The table lists the shear modulus, transverse speed of sound, longitudinal speed of sound and volume per atom of 7 crystals of three elements, calculated with r2SCAN in VASP.

| crystal | structure | shear modulus (GPa) | transverse speed of sound (km/s) | longitudinal speed of sound (km/s) | volume per atom (Å³) |
|---|---|---|---|---|---|
| TlAgTe | Pnma | 11.7 | 1.2 | 2.531 | 28.49 |
| Cd4Te3S | Pmm2 | 14.9 | 1.6 | 3.410 | 32.53 |
| Pb4Te3S | Pm-3m | 27.2 | 1.9 | 3.248 | 32.88 |
| TaNbBi2 | Imm2 | 47.9 | 2.0 | 3.837 | 23.04 |
| MnRu2Sn | Heusler | 102.9 | 3.1 | 5.706 | 14.92 |
| Ga3AsP2 | I-4m2 | 51.3 | 3.4 | 5.778 | 21.05 |
| CaMg3H8 | Immm | 26.4 | 4.2 | 7.493 | 11.30 |

On the whole, the volume per atom fell as the longitudinal speed of sound rose, though not in every case. This did not hold for Cd4Te3S and TlAgTe. Cd4Te3S had a higher longitudinal speed of sound (3.410 km/s, against 2.531 km/s for TlAgTe), and yet its volume per atom was larger: 32.53 Å³ against 28.49 Å³. For the crystals that contain tellurium, 3 in all, the mean volume per atom came to 31.30 Å³. The others averaged 17.58 Å³.